Here are 9 films with (11-20) faces with their ionisation energy and minimum direct gap. The values were calculated with LDA, using CP2K 2026.2. For the crystal structures, a relaxation with another method, r2SCAN, was done first.

| crystal | crystal structure | film | ionisation energy (eV) | minimum direct gap (eV) |
|---|---|---|---|---|
| RbSbF6(11-20) | R-3 | 11.6 Å | 9.94 | 5.0 |
| Al2O3(11-20) | R3m | 9.1 Å | 6.87 | 3.5 |
| MgCdS2(11-20) | P3m1 | 4.1 Å | 6.58 | 2.8 |
| ZnS(11-20) | R3m | 5.7 Å | 6.21 | 2.6 |
| GaAlP2(11-20) | P3m1 | 3.8 Å | 6.01 | 2.2 |
| MgHgTe2(11-20) | R3m | 4.6 Å | 5.70 | 2.0 |
| ZnCdHgTe3(11-20) | P3m1 | 4.5 Å | 5.49 | 1.9 |
| Cd2SeS(11-20) | P3m1 | 6.3 Å | 6.08 | 1.8 |
| CdPbTeSe(11-20) | R3m | 6.4 Å | 5.14 | 1.7 |

- Of the crystals in the table, RbSbF6(11-20) has the largest minimum direct gap (5.0 eV) and CdPbTeSe(11-20) the smallest minimum direct gap (1.7 eV).
- As a rough guide, the crystals whose minimum direct gap is larger are mostly also the ones whose ionisation energy is higher.
- Compare MgHgTe2(11-20) with Cd2SeS(11-20): the minimum direct gap is 2.0 eV for MgHgTe2(11-20) and 1.8 eV for Cd2SeS(11-20), so MgHgTe2(11-20) has the larger minimum direct gap. Even so, its ionisation energy of 5.70 eV is lower than the 6.08 eV of Cd2SeS(11-20).
- Among the 3 crystals that contain tellurium, the minimum direct gap averages 1.9 eV, while the other crystals average 3.0 eV.